For this exercise we took 13 crystals of space group Pmma and calculated their transverse speed of sound, maximum zone-centre phonon frequency without LO shift and shear modulus with PET-OMat-S, using UPET. The results are in the table. The mean atomic mass depended only on the formula, so it was not part of the calculated results.

```
crystal     transverse speed of sound (km/s)  max. phonon at Γ, no LO shift (cm⁻¹)  shear modulus (GPa)  mean atomic mass (u)
Ni3AuSn4                                1.87                                237.10                 32.5                 106.0
FeNi2Au                                 2.16                                249.47                 55.5                  92.6
Ni3PdSiGe                               2.60                                397.55                 57.2                  63.9
LiZnFe2As2                              2.68                                383.23                 46.1                  55.6
MnFe2Ni3                                2.91                                288.22                 70.7                  57.1
FeCoNi2                                 3.26                                277.79                 93.2                  58.0
TiCo4W                                  3.30                                381.90                116.2                  77.9
TiCo4Mo                                 3.54                                378.71                108.9                  63.3
ZrWN2                                   3.75                                544.20                157.4                  75.8
RuWO5                                   3.86                                790.38                109.3                  52.1
TaNbN2                                  3.92                                644.47                177.6                  75.5
VWO5                                    4.07                                805.88                105.6                  45.0
VWN2                                    4.48                                632.17                229.7                  65.7
```

The transverse speed of sound was highest for VWN2 at 4.48 km/s and lowest for Ni3AuSn4 at 1.87 km/s. Next we compared the transverse speed of sound with the shear modulus. Crystals with a higher transverse speed of sound mostly had a higher shear modulus as well, though not in every case.

The trend did not hold for every pair. VWO5 had the higher transverse speed of sound (4.07 km/s against 3.30 km/s), yet its shear modulus (105.6 GPa) was lower than that of TiCo4W (116.2 GPa). Among the crystals, 5 contain nickel. Their mean transverse speed of sound was 2.56 km/s, while the others had a mean transverse speed of sound of 3.70 km/s.